We calculated the density and maximum zone-centre phonon frequency without LO shift of 9 crystals of space group P4/mmm with MACE-MPA-0 in MACE, and the table collects the results.

| crystal | density (g/cm³) | max. phonon at Γ, no LO shift (cm⁻¹) |
|---|---|---|
| AlGaRu2 | 9.0 | 293.6 |
| Ti4NiRu5 | 8.8 | 334.3 |
| TiTaSn2O6 | 7.1 | 545.6 |
| La2CdSnO6 | 6.9 | 747.0 |
| Al3FeCo4 | 6.6 | 352.5 |
| TiAlCo2 | 6.4 | 366.8 |
| BaCa2Ru3O9 | 5.8 | 703.2 |
| TiAlN2 | 4.7 | 497.0 |
| Rb5ICl4 | 2.9 | 170.1 |

- No clear link between density and maximum zone-centre phonon frequency without LO shift can be seen in these values.
- Averaged over the 3 crystals that contain oxygen, the maximum zone-centre phonon frequency without LO shift is 665.3 cm⁻¹. For the remaining crystals the mean is 335.7 cm⁻¹.
- La2CdSnO6 has the highest maximum zone-centre phonon frequency without LO shift in the table, 747.0 cm⁻¹, and Rb5ICl4 the lowest, 170.1 cm⁻¹.